# Results for films that contain sulfur: ionisation energy and electron affinity

Calculated values of ionisation energy and electron affinity are given below for 11 films that contain sulfur. All calculations were performed with LDA in SIESTA. All structures had previously been relaxed using PBEsol.

```
crystal             crystal structure    film  ionisation energy (eV)  electron affinity (eV)
RuS2(110)                        Pa-3   7.9 Å                    5.00                   4.856
BiS2(001)                        C2/m   4.4 Å                    5.55                   4.214
ZnHgS2(11-20)                    P3m1   7.9 Å                    5.92                   4.150
Ge3TeSeS(11-20)                  P3m1   4.0 Å                    5.06                   4.066
Zn2Cd3Se2S3(11-20)                R3m   4.1 Å                    6.19                   3.782
NaLiS2(010)                      C2/m   6.9 Å                    4.49                   3.739
Pb5SeS4(010)                     Immm  11.9 Å                    4.66                   3.595
ZnCd3Se2S2(010)                    Cm   4.1 Å                    6.17                   3.575
Zn5Se2S3(11-20)                   R3m   5.8 Å                    6.11                   3.359
Zn3BeSeS3(11-20)                  R3m   3.8 Å                    6.36                   2.817
Na2PS3(110)                      C2/m   5.6 Å                    4.84                   1.970
```

No consistent tendency links the electron affinity to the ionisation energy among the listed crystals. The ionisation energy is highest for Zn3BeSeS3(11-20) and lowest for NaLiS2(010), with values of 6.36 eV and 4.49 eV respectively.